We calculate the band gaps of 12 crystals that contain sulfur with r2SCAN+rVV10, running VASP, and collect the results in this table. The calculations start from structures already relaxed with r2SCAN+D3(BJ). The mean atomic mass column needs only the formula of each crystal, not a calculation.

| crystal | structure | mean atomic mass (u) | band gap (eV) |
|---|---|---|---|
| AlGa4InSe3S3 | Cm | 62.8 | 1.55 |
| Pt2Sn2SeS7 | Cm | 77.6 | 1.21 |
| Zr2HfS6 | P-31m | 61.5 | 1.20 |
| Zr2Sn2SeS7 | P3m1 | 60.3 | 1.01 |
| WMo3Se2S6 | Pm | 68.5 | 0.96 |
| Mo2Se3S | Pmn2_1 | 76.8 | 0.91 |
| W4Se7S | P3m1 | 110.0 | 0.89 |
| ZrSi3S8 | C2/m | 36.0 | 0.43 |
| Nb2Sn2SeS7 | P3m1 | 60.6 | 0.00 |
| ReWMo2S8 | Pmm2 | 68.2 | 0.00 |
| NbReSe2S2 | P-6m2 | 83.5 | 0.00 |
| Nb2ReWS8 | Pmm2 | 67.7 | 0.00 |

Across these crystals, the band gap and the mean atomic mass do not relate in any obvious pattern. For the 3 crystals that contain rhenium, the band gap averages 0.00 eV, compared with 0.91 eV for the rest.